The table below lists the calculated density of states near the Fermi level, density and volume per atom of 8 crystals that contain tin, obtained with LDA in VASP. Keep in mind that the mean atomic mass follows from the formula alone.

```
crystal           DOS within 0.2 eV of the Fermi level (states/eV per atom)  density (g/cm³)  mean atomic mass (u)  volume per atom (Å³)
NiAuSn8 (C222)                                                        0.378             8.73                   121                 22.92
CdSnTeSe (Pmm2)                                                       0.144             6.79                   109                 26.76
InNiSn (I4/mmm)                                                       0.377             8.74                    97                 18.51
Hf2GeSnC2 (P3m1)                                                      0.342             8.91                    95                 17.78
NiCuAgSn (F-43m)                                                      0.373            10.08                    87                 14.37
NaSn2As2 (R-3m)                                                       0.314             5.53                    82                 24.65
TiSnTe2S2 (Pm)                                                        0.343             5.42                    81                 24.82
Si2GeSn (P3m1)                                                        0.106             4.37                    62                 23.52
```

Density and volume per atom tend to move in opposite directions here, a higher density mostly coming with a smaller volume per atom. Against the tendency, CdSnTeSe combines a higher density than Si2GeSn (6.79 g/cm³ against 4.37 g/cm³) with a volume per atom that is larger (26.76 Å³ against 23.52 Å³). Comparing CdSnTeSe with Si2GeSn, we see that CdSnTeSe has the larger volume per atom and yet the higher density. This follows from its heavier atoms, 109 u on average against 62 u, because density is mean atomic mass over volume per atom.